Table of crystals of space group P6_3/mmc that contain molybdenum with computed electron mean free path at 300 K, phonon-limited resistivity at 300 K and mean nearest-neighbour distance

Here we have 8 crystals of space group P6_3/mmc that contain molybdenum. Their electron mean free path at 300 K, phonon-limited resistivity at 300 K and mean nearest-neighbour distance were computed with PBEsol, using the unnamed plane-wave code. The mean atomic mass in the table is not a calculated result: it follows directly from the chemical formula.

| crystal | electron mean free path at 300 K (nm) | resistivity from phonons at 300 K (μΩ cm) | mean atomic mass (u) | mean nearest-neighbour distance (Å) |
|---|---|---|---|---|
| Ir3Mo | 7.77 | 13.7 | 168.15 | 2.70 |
| Zn3Mo | 24.81 | 17.2 | 73.02 | 2.67 |
| Rh3Mo | 6.90 | 17.6 | 101.17 | 2.67 |
| Ru3Mo | 4.22 | 19.0 | 99.79 | 2.66 |
| GaMo2C | 3.78 | 26.1 | 68.41 | 2.26 |
| Mo2GeC | 3.21 | 31.5 | 69.14 | 2.26 |
| TiAlMo2C2 | 3.94 | 44.3 | 48.46 | 2.22 |
| TiMoN2 | 1.88 | 70.9 | 42.96 | 2.13 |

For most of these crystals, a higher phonon-limited resistivity at 300 K goes along with a smaller mean nearest-neighbour distance. Looking at the phonon-limited resistivity at 300 K, TiMoN2 sits at the top with 70.9 μΩ cm, while Ir3Mo is at the bottom with 13.7 μΩ cm.